We calculated the Poisson's ratio and longitudinal speed of sound of 11 crystals of space group P-43m. The calculations used PBEsol and were run in the unnamed plane-wave code.

\begin{tabular}{lrr}
\hline
crystal & Poisson's ratio & longitudinal speed of sound (km/s) \\
\hline
SiGe7 & 0.2115 & 5.3 \\
Si5Ge3 & 0.2196 & 6.7 \\
Si3Ge4Sn & 0.2272 & 5.5 \\
TaCu3Se4 & 0.2401 & 3.3 \\
Be4Te3O & 0.2501 & 5.2 \\
Ga4PN3 & 0.2688 & 6.8 \\
Zn3BeS4 & 0.2915 & 5.9 \\
Sc4Pd3PtSb4 & 0.2996 & 4.9 \\
Cd3HgTe4 & 0.3477 & 3.1 \\
In7Au4Sb & 0.3824 & 3.1 \\
Hg4Te3S & 0.3830 & 2.8 \\
\hline
\end{tabular}

In general, a higher longitudinal speed of sound goes with a lower Poisson's ratio. An exception to the trend: Ga4PN3 has a higher longitudinal speed of sound than SiGe7 (6.8 km/s against 5.3 km/s), but a higher Poisson's ratio (0.2688 against 0.2115). Zn3BeS4 and TaCu3Se4 also break the trend. Zn3BeS4 has the higher longitudinal speed of sound (5.9 km/s against 3.3 km/s), but its Poisson's ratio is higher (0.2915 against 0.2401). Of all crystals in the table, Ga4PN3 has the highest longitudinal speed of sound and Hg4Te3S the lowest.